Crystals of two elements: mean nearest-neighbour distance, density and formation energy

Here we collect 7 crystals of two elements together with their mean nearest-neighbour distance, density and formation energy. Every value was calculated with HSE06, using the unnamed code.

| crystal | structure | mean nearest-neighbour distance (Å) | density (g/cm³) | formation energy (eV/atom) |
|---|---|---|---|---|
| In2Au | antifluorite | 2.85 | 9.9 | −0.275 |
| Ca2C | antifluorite | 2.72 | 2.5 | 0.361 |
| Ti2V | Cmcm | 2.62 | 5.2 | 0.124 |
| Al5Pd | I4/mcm | 2.60 | 4.0 | −0.383 |
| Al5Rh | I4/mcm | 2.55 | 4.0 | −0.552 |
| TaN | NiAs type | 2.20 | 15.4 | −1.199 |
| Mg3N2 | P6_3/mmc | 2.06 | 2.7 | −0.714 |

Of all the crystals in the table, Ca2C has the highest formation energy, 0.361 eV/atom, and TaN the lowest, −1.199 eV/atom. As a rule of thumb, a higher formation energy goes with a larger mean nearest-neighbour distance in this table, with some exceptions. One exception: Ca2C has a higher formation energy than In2Au (0.361 eV/atom against −0.275 eV/atom), while its mean nearest-neighbour distance is smaller (2.72 Å against 2.85 Å).